**Data on films with (100) faces: electron affinity and ionisation energy**

Listed here are 8 films with (100) faces with their electron affinity and ionisation energy, all calculated with LDA using Quantum ESPRESSO 7.5. Before these calculations, the crystal structures were relaxed with PBEsol.

```
crystal       crystal structure                    film  electron affinity (eV)  ionisation energy (eV)
HfO2(100)                     –  12 Å, O at the surface                    4.00                    7.97
ZrO2(100)                     –   8 Å, O at the surface                    4.14                    7.64
Al2O3(100)                 C2/m                  22.9 Å                    2.81                    7.11
Zr3S2O4(100)                  –   8 Å, S at the surface                    5.49                    6.74
Nb2O5(100)                 C2/m                  12.9 Å                    4.72                    6.12
Si4C(100)                 I-4m2                   3.5 Å                    4.55                    4.74
Si5C(100)                 I-4m2         7.1 Å, H-capped                    4.12                    4.20
KCdSb(100)               P4/nmm                  11.9 Å                    3.46                    3.53
```

At 5.49 eV, the electron affinity of Zr3S2O4(100) is the largest in the table. The electron affinity of Al2O3(100), at 2.81 eV, is the smallest. No clear pattern links the ionisation energy to the electron affinity in these data.